### Calculated mean nearest-neighbour distance, band gap and density of crystals of space group Pm-3m that contain sulfur

We calculate the mean nearest-neighbour distance, band gap and density of 10 crystals of space group Pm-3m that contain sulfur with PBE in GPAW, and the table below gives the results. The mean atomic mass does not come from the calculations: it follows from the formula.

| crystal | mean nearest-neighbour distance (Å) | band gap (eV) | density (g/cm³) | mean atomic mass (u) |
|---|---|---|---|---|
| Ca3MgS4 | 2.81 | 1.912 | 2.6 | 34.10 |
| CaMg3S4 | 2.69 | 2.392 | 2.6 | 30.15 |
| SrCa3S4 | 2.91 | 2.434 | 2.8 | 42.01 |
| S | 2.58 | 0.000 | 3.1 | 32.06 |
| Sr4S3O | 2.95 | 2.168 | 3.7 | 57.83 |
| Ba4TeS3 | 3.32 | 1.938 | 4.4 | 96.64 |
| Sn4SeS3 | 2.95 | 0.000 | 5.3 | 81.25 |
| Te5S3 | 2.99 | 0.000 | 5.7 | 91.77 |
| Cd4Se3S | 2.84 | 0.000 | 6.5 | 89.83 |
| SnPb3SeS3 | 3.01 | 0.000 | 7.0 | 114.43 |

- We see density and band gap move in opposite directions in most rows: a crystal with a higher density usually has a smaller band gap.
- The tendency does not hold for Sr4S3O and Ca3MgS4. Although Sr4S3O has the higher density of the two, 3.7 g/cm³ against 2.6 g/cm³, its band gap of 2.168 eV is larger than the 1.912 eV of Ca3MgS4.
- The tendency fails for Ba4TeS3 and S too. Here Ba4TeS3 reaches the higher density (4.4 g/cm³ against 3.1 g/cm³), and yet the band gap of Ba4TeS3 is larger than that of S, at 1.938 eV compared with 0.000 eV.
- We split the table into the 3 crystals that contain calcium and the others. The mean band gap is 2.246 eV for the first group and 0.587 eV for the second.